**Oxygen vacancies: maximum shift of a host atom and gap between filled and empty levels**

This table holds maximum shift of a host atom and gap between filled and empty levels for 8 oxygen vacancies. The values come from PBE calculations run in GPAW.

| crystal | crystal structure | defect | max. shift of a host atom (Å) | gap between filled and empty levels (eV) |
|---|---|---|---|---|
| BaZrO3 | cubic perovskite | O vacancy, cell of 39 atoms | 0.0 | 0.0 |
| Zr3GeO8 | I-42m | O vacancy (3-fold site), cell of 23 atoms | 0.2 | 0.8 |
| GeO2 | P3_121 | O vacancy, cell of 26 atoms | 0.4 | 2.8 |
| Ba2ZrHfO6 | P4/mmm | O vacancy (next to 1 Hf and 1 Zr), cell of 29 atoms | 0.1 | 0.4 |
| HfSiO4 | Cmmm | O vacancy (next to 2 Si), cell of 23 atoms | 0.4 | 0.3 |
| ZrTiPb2O6 | Amm2 | O vacancy (next to 1 Ti and 1 Zr), cell of 29 atoms | 0.3 | 1.0 |
| AlIn3O6 | R3 | O vacancy (site 1 of 2), cell of 39 atoms | 0.4 | 1.4 |
| SiO2 | P4_12_12 | O vacancy, cell of 23 atoms | 0.9 | 5.5 |

In most pairs, the crystal with the larger gap between filled and empty levels also has the larger maximum shift of a host atom. The tendency does not hold for the O vacancy in Zr3GeO8 and the O vacancy in HfSiO4. The gap between filled and empty levels of the O vacancy in Zr3GeO8 is larger, at 0.8 eV against 0.3 eV, but its maximum shift of a host atom is smaller: 0.2 Å against 0.4 Å.

No crystal here exceeds the gap between filled and empty levels of the O vacancy in SiO2, which is 5.5 eV, and none falls below that of the O vacancy in BaZrO3, which is 0.0 eV. Of the crystals in the table, 4 contain zirconium. Their mean gap between filled and empty levels is 0.6 eV, and that of the others is 2.5 eV.